## Band gaps for crystals that contain silver

The table lists band gaps for 16 crystals that contain silver, calculated with HSE06 in VASP. The crystal structures were relaxed beforehand with PBEsol. The column of mean atomic mass follows directly from each formula.

```
crystal                mean atomic mass (u)  band gap (eV)
AgRu (CsCl type)                      104.5           0.00
MnIn2AgS4 (I-42m)                      65.1           0.00
LiAgO (half-Heusler)                   43.6           0.18
CuAgGeS3 (Cm)                          56.7           0.66
Cd2Cu2Ag2GeSnSe8 (C2)                  86.9           0.68
Ag2S (Cmcm)                            82.6           2.16
AgHS (Pmc2_1)                          47.0           2.19
Cs2TiAg2S4 (P4_2/mcm)                  73.1           2.35
InAgW2O8 (P2)                          59.9           2.54
AlAgSeS (Cc)                           61.5           2.64
KAgH2O2 (Pm)                           30.2           2.64
LiAgH2O2 (Pma2)                        24.8           3.07
NaCo2AgO4 (C2/m)                       39.1           3.31
CsAg2BrCl2 (P2_1/m)                    83.2           3.34
RbAgI2 (P-3m1)                        111.8           3.38
Cs2GaAgF6 (Fm-3m)                      55.7           4.73
```

The band gap of NaCo2AgO4 (3.31 eV) is close to that of CsAg2BrCl2 (3.34 eV). Their mean atomic masses differ clearly: 39.1 u against 83.2 u. The data show no clear dependence of mean atomic mass on band gap. Mean band gap: 3.47 eV for the 3 crystals that contain caesium, 1.80 eV for the rest.